**Calculated surface energy and mean nearest-neighbour distance for films that contain magnesium**

Entries: 11 films that contain magnesium. For each, surface energy and mean nearest-neighbour distance as calculated with PBEsol (VASP).

| crystal | crystal structure | film | surface energy (J/m²) | mean nearest-neighbour distance (Å) |
|---|---|---|---|---|
| Mg3Bi(111) | Cu3Au type | 13.2 Å | 0.51 | 3.18 |
| MgIr2Si(110) | Heusler | 8.4 Å | 1.58 | 2.53 |
| Mg2SiSnN4(100) | I-4 | 11.8 Å | 2.91 | 1.87 |
| MgCuSn(110) | half-Heusler | 6.5 Å | 1.02 | 2.62 |
| MgAu(110) | CsCl type | 9.2 Å | 0.97 | 2.78 |
| SrMg2(10-10) | P6_3/mmc | 5.6 Å | 0.59 | 3.25 |
| MgCd3O4(010) | Amm2 | 8.6 Å | 0.82 | 2.03 |
| MgCdTe2(11-20) | P3m1 | 6.9 Å | 0.31 | 2.75 |
| MgAlInO4(11-20) | R3m | 4.9 Å | 1.35 | 1.90 |
| MgZnO2(11-20) | P3m1 | 8.2 Å | 1.25 | 1.92 |
| Mg3Sn(0001) | P6_3/mmc | 15.6 Å | 0.56 | 3.11 |

- Range of surface energy: from 0.31 J/m² for MgCdTe2(11-20) to 2.91 J/m² for Mg2SiSnN4(100).
- In most rows a larger mean nearest-neighbour distance goes with a lower surface energy.
- Counterexample: mean nearest-neighbour distance of SrMg2(10-10) is larger than that of MgCdTe2(11-20) (3.25 Å, 2.75 Å), yet the surface energy of SrMg2(10-10) is higher (0.59 J/m², 0.31 J/m²).
- Mg2SiSnN4(100) and MgAlInO4(11-20) match closely in mean nearest-neighbour distance (1.87 Å vs 1.90 Å) while differing in surface energy (2.91 J/m² vs 1.35 J/m²).